**Data for point defects in crystals that contain silicon: change in volume per atom and distance to the site's neighbours**

Values of change in volume per atom and distance to the site's neighbours are given for 10 point defects in crystals that contain silicon. They were obtained from PET-OMat-S calculations run in UPET.

| crystal | crystal structure | defect | change in volume (%) | mean distance to neighbours (Å) |
|---|---|---|---|---|
| SiSn | Imm2 | 6.67% Bi, −1.2% biaxial strain in the (001) plane | 0.66 | 2.824 |
| Zr2Ti2Si3Ge | Pm | Ga-doped, cell of 32 atoms | 0.56 | 2.744 |
| Si3C | P-4m2 | 16.7% Sb | 8.35 | 2.516 |
| Si5Sn | Imm2 | 10% Al | 2.74 | 2.457 |
| VCoSi | half-Heusler | Ge-doped, cell of 24 atoms | 0.57 | 2.384 |
| SiC | zinc blende | S-doped, cell of 54 atoms | 1.57 | 2.196 |
| SiGe | zinc blende | 12.5% C | -8.05 | 2.072 |
| Si | R-3 | 12.5% C, −1% biaxial strain in the (0001) plane | -7.44 | 2.040 |
| Ni2SiO4 | spinel | 25% Ga | 2.14 | 1.880 |
| SiO2 | P3_221 | 16.7% Al | 7.51 | 1.742 |

No clear relation between change in volume per atom and distance to the site's neighbours appears in this table. No crystal in the table exceeds Si3C with 16.7% Sb in change in volume per atom (8.35 %), and none falls below SiGe with 12.5% C (-8.05 %).